# Volume per atom, band gap and density for crystals that contain oxygen

Calculated values of volume per atom, band gap and density for 8 crystals that contain oxygen follow. Method: PBEsol. Program: VASP. Mean atomic mass is derived from composition and is not a calculated result.

```
crystal,structure,volume per atom (Å³),mean atomic mass (u),band gap (eV),density (g/cm³)
Ca2SO,P4/mmm,18.50,32.05,2.18,2.9
ZrTiSi2O8,Immm,9.71,26.94,1.29,4.6
MgCdCu2O4,P4mm,13.43,40.98,0.00,5.1
TaV2SbO10,P4,12.69,40.33,1.50,5.3
K2HfMoO6,P4/mmm,12.94,44.86,0.00,5.8
Ga2Cd3SnO8,Cm,12.72,51.67,0.17,6.7
In3Ag5O4,Pm,17.33,78.98,0.00,7.6
Ru3WO8,Pmmm,10.58,51.25,0.00,8.0
```

For MgCdCu2O4 the mean atomic mass is 40.98 u and the band gap is 0.00 eV. For TaV2SbO10 they are 40.33 u and 1.50 eV, so only the band gap differs clearly. The band gap mostly falls as the mean atomic mass rises, being smaller in crystals whose mean atomic mass is higher. Ga2Cd3SnO8 is an exception: its mean atomic mass is higher than that of MgCdCu2O4 (51.67 u against 40.98 u), yet its band gap is larger (0.17 eV against 0.00 eV).

Measured band gaps are usually larger than those calculated with PBEsol.